### Minimum direct gaps for a set of crystals with the rock-salt structure: calculated values

For 10 crystals with the rock-salt structure, the minimum direct gaps were calculated with LDA using FLEUR MaX-R8.1. The results are collected in the following table. All calculations were performed on structures that had been relaxed beforehand with r2SCAN. The mean atomic mass requires no calculation of the crystal, as it is fixed by the chemical formula.

\begin{tabular}{lrr}
\hline
crystal & mean atomic mass (u) & minimum direct gap (eV) \\
\hline
LiF & 13.0 & 9.15 \\
LiCl & 21.2 & 6.11 \\
KF & 29.0 & 5.87 \\
CsF & 76.0 & 5.43 \\
NaH & 12.0 & 4.39 \\
CsBr & 106.4 & 3.94 \\
CsI & 129.9 & 3.55 \\
NaI & 74.9 & 3.36 \\
AgBr & 93.9 & 2.23 \\
PbTe & 167.4 & 0.71 \\
\hline
\end{tabular}

Across the table, the minimum direct gap tends to decrease as the mean atomic mass increases, though not in every case. One departure from the trend concerns LiCl and NaH. With a mean atomic mass of 21.2 u, LiCl lies above NaH at 12.0 u, but its minimum direct gap, 6.11 eV, is larger than that of NaH, 4.39 eV. Dividing the table into the 3 crystals that contain fluorine and the remainder gives mean minimum direct gaps of 6.82 eV and 3.47 eV, respectively. The largest minimum direct gap in the table belongs to LiF (9.15 eV), the smallest to PbTe (0.71 eV).